The table lists the calculated maximum atomic spin moment and formation energy of 9 crystals that contain barium. All values were obtained with PBEsol in GPAW 26.7.0.

\begin{tabular}{lrrr}
\hline
crystal & structure & max. spin moment of an atom (μB) & formation energy (eV/atom) \\
\hline
BaFe2P2Br2 & C2/m & 1.3 & -0.55 \\
BaCo2AsP & I4mm & 0.3 & -0.77 \\
Ba2VSiS6 & P-3m1 & 1.0 & -1.33 \\
Ba2CeMoS6 & P4/mmm & 0.9 & -1.44 \\
Ba2CoHgO4 & P4/mmm & 1.6 & -1.69 \\
BaCuCl2F2 & R-3m & 0.5 & -1.70 \\
BaCoO3 & P6\_3/mmc & 0.8 & -1.89 \\
Ba3Mn2RhO9 & R3m & 2.5 & -2.10 \\
BaY2NiO5 & Immm & 0.9 & -2.77 \\
\hline
\end{tabular}

No consistent trend connects the maximum atomic spin moment with the formation energy here. Of all entries, BaFe2P2Br2 has the highest formation energy (−0.55 eV/atom) and BaY2NiO5 the lowest formation energy (−2.77 eV/atom).